### Calculated values of volume per atom and band gap for crystals that contain gallium

The volume per atom and band gap shown in the table for 7 crystals that contain gallium are not measured but computed, using PBE as implemented in Quantum ESPRESSO 7.5.

| crystal | volume per atom (Å³) | band gap (eV) |
|---|---|---|
| GaIn3Sb3P (Pmm2) | 32.270 | 0.00 |
| GaIn3Sb4 (P-43m) | 34.712 | 0.00 |
| GaInBi2 (P3m1) | 36.712 | 0.00 |
| AlGa2B3N6 (P3m1) | 8.636 | 2.74 |
| AlGa3As2P2 (Amm2) | 22.215 | 1.02 |
| Al3Ga2As3P2 (Cm) | 22.463 | 1.44 |
| ScAlGa2N4 (P-4m2) | 12.175 | 2.14 |

The table suggests that the volume per atom runs against the band gap, so that a larger band gap generally goes along with a smaller volume per atom. Al3Ga2As3P2 and AlGa3As2P2 run against this tendency. Al3Ga2As3P2 has the larger band gap (1.44 eV against 1.02 eV), while its volume per atom of 22.463 Å³ is larger than the 22.215 Å³ of AlGa3As2P2. If we separate out the 3 crystals that contain indium, their mean band gap is 0.00 eV, while the others average 1.83 eV.